**Calculated distance to the site's neighbours, change in volume per atom and substitution energy for chlorine-doped crystals**

Below are distance to the site's neighbours, change in volume per atom and substitution energy for 7 chlorine-doped crystals. The values come from PBEsol calculations run in the unnamed code.

| crystal | crystal structure | defect | mean distance to neighbours (Å) | change in volume (%) | substitution energy (eV) |
|---|---|---|---|---|---|
| SrCaRu2O6 | Amm2 | Cl-doped, cell of 30 atoms | 2.23 | 4.3 | 2.72 |
| Zr3O | P6_322 | Cl-doped, cell of 24 atoms | 2.44 | 3.2 | 4.17 |
| Na2BiSbO4 | C2 | Cl-doped, cell of 32 atoms | 2.68 | 5.4 | 1.72 |
| CoPtO2 | R-3m | Cl-doped, cell of 28 atoms | 2.08 | 3.8 | 3.52 |
| V5S4 | I4/m | Cl-doped, cell of 27 atoms | 2.42 | 0.1 | 1.67 |
| LaBr3 | P6_3/m | Cl-doped, cell of 24 atoms | 3.38 | -0.8 | -0.37 |
| LiInSe2 | I4_1/amd | Cl-doped, cell of 32 atoms | 2.83 | -0.6 | -1.15 |

4.17 eV for Cl-doped Zr3O is the highest substitution energy listed. The lowest is -1.15 eV, for Cl-doped LiInSe2. Substitution energy and distance to the site's neighbours tend to move in opposite directions. A higher substitution energy usually comes with a smaller distance to the site's neighbours. Against the trend, Cl-doped Zr3O has a higher substitution energy than Cl-doped SrCaRu2O6, 4.17 eV against 2.72 eV, and a distance to the site's neighbours that is larger, 2.44 Å against 2.23 Å. Averaged over the 4 crystals that contain oxygen, the substitution energy comes to 3.03 eV. Over the others it comes to 0.05 eV.

The defects are neutral. Their energies refer to atoms exchanged with the pure elements.